Calculations with PET-OMat-S+D3(BJ), performed in UPET 0.3.1, provide the formation energy, density and mean nearest-neighbour distance of 15 crystals of space group P-3m1, which are shown in the table.

| crystal | formation energy (eV/atom) | density (g/cm³) | mean nearest-neighbour distance (Å) |
|---|---|---|---|
| Mg3Sb2 | -0.3415 | 4.2 | 2.8618 |
| Bi2SeS2 | -0.0418 | 5.7 | 2.7082 |
| ZrHf3Se8 | -1.3421 | 7.2 | 2.6700 |
| GeSn3Se8 | -0.3141 | 6.0 | 2.6684 |
| W2Te3Se | -0.1790 | 9.9 | 2.6650 |
| GeSn3Se6S2 | -0.3508 | 5.6 | 2.6614 |
| Y2SeS2 | -1.6565 | 3.3 | 2.6042 |
| ZrSn2S6 | -0.9222 | 4.3 | 2.5734 |
| HfSn2S6 | -0.9330 | 5.0 | 2.5661 |
| Mo2TeSe3 | -0.5629 | 7.4 | 2.5604 |
| Mo2Se3S | -0.7611 | 6.7 | 2.4843 |
| Pt2SnS6 | -0.4969 | 6.8 | 2.4533 |
| MoSeS | -0.8410 | 6.2 | 2.4420 |
| Zn2Ga2S5 | -0.6449 | 4.5 | 2.4340 |
| Al2InN3 | -0.7849 | 6.0 | 2.0907 |

The highest density in the table belongs to W2Te3Se (9.9 g/cm³), while Y2SeS2 has the lowest (3.3 g/cm³). The formation energy does not follow the density in any evident way here. Grouping the table shows a difference in density: a mean of 5.3 g/cm³ for the 9 crystals that contain sulfur, and 6.8 g/cm³ for the rest.